The band gaps in this table belong to 13 crystals that contain nitrogen and result from calculations with rSCAN in GPAW. Before these calculations, another method, PBEsol, relaxed the structures. The column with the mean atomic mass follows from the formula and does not depend on the calculations. These calculations do not tell us whether all of these crystals can be made. Some of them exist only on paper.

```
crystal             band gap (eV)  mean atomic mass (u)
InAlN2 (P-4m2)              1.572                 42.45
YAlN2 (P4/mmm)              0.973                 35.98
Al2Ga3InAs2N4 (P1)          1.746                 48.65
GaIn3N4 (P-43m)             0.345                 58.78
TiSi5N8 (F-43m)             3.630                 21.45
In4PN3 (P3m1)               0.000                 66.53
HfNb7N8 (P2/m)              0.000                 58.81
YGa3N4 (P3m1)               2.009                 44.26
AlGaIn4N6 (Pm)              0.501                 53.34
Al2GaN3 (P3m1)              3.678                 27.62
MgTiAl2N4 (P-6m2)           0.283                 22.77
GaAlN2 (P-4m2)              3.494                 31.18
GaAlN2 (R-3m)               2.938                 31.18
```

Averaged over the 5 crystals that contain indium, the band gap comes to 0.833 eV. The other crystals give a mean of 2.126 eV. You can see a tendency for the band gap to be smaller where the mean atomic mass is higher. The tendency breaks for YGa3N4 and MgTiAl2N4. With 44.26 u against 22.77 u, the mean atomic mass of YGa3N4 is higher, yet its band gap (2.009 eV) is larger than that of MgTiAl2N4 (0.283 eV).